Point defects in crystals that contain tellurium: defect formation energy, outward shift of the neighbours and maximum shift of a host atom

The defect formation energy, outward shift of the neighbours and maximum shift of a host atom of 8 point defects in crystals that contain tellurium are given below. Each value is a calculated result. The calculations used PBE+D3(BJ) in VASP 6.6.1.

```
crystal      crystal structure                                             defect  defect formation energy (eV)  mean outward shift of neighbours (Å)  max. shift of a host atom (Å)
WMoTeS3                   Imm2   W-on-Mo antisite (site 2 of 2), cell of 24 atoms                           0.2                                   0.0                            0.0
BiSb3Te4Se2                R3m  Sb-on-Te antisite (site 1 of 4), cell of 30 atoms                           0.9                                  -0.1                            0.1
Rb2Te             antifluorite                       Rb vacancy, cell of 23 atoms                           1.3                                   0.1                            0.2
PtTeS                     P3m1                 Pt-on-S antisite, cell of 27 atoms                           0.5                                   0.0                            0.2
Nb2TeS3                   P3m1                       Te vacancy, cell of 23 atoms                           1.5                                   0.1                            0.4
Sb6Te8Se                    Cm         Te vacancy (site 5 of 8), cell of 29 atoms                           1.5                                  -0.2                            0.4
Al4TeSeS2                 P3m1         Al vacancy (site 1 of 4), cell of 31 atoms                           2.6                                  -0.4                            0.9
GaIn3Te2Se2               P3m1         In vacancy (site 1 of 3), cell of 31 atoms                           2.3                                  -0.7                            1.4
```

The defect formation energy ranges from 0.2 eV to 2.6 eV. The low end is the W-on-Mo antisite in WMoTeS3. The high end is the Al vacancy in Al4TeSeS2. Crystals with a larger maximum shift of a host atom mostly have a higher defect formation energy as well. This is a tendency, not a strict rule. The Pt-on-S antisite in PtTeS and the Sb-on-Te antisite in BiSb3Te4Se2 go against this tendency. The Pt-on-S antisite in PtTeS has the larger maximum shift of a host atom, 0.2 Å against 0.1 Å. Yet its defect formation energy is lower, 0.5 eV against 0.9 eV. Split the table by whether the crystals contain selenium. The 4 that do have a mean defect formation energy of 1.8 eV. The rest have 0.9 eV.

All defects here carry no charge. The energies refer to exchange of atoms with the pure elements.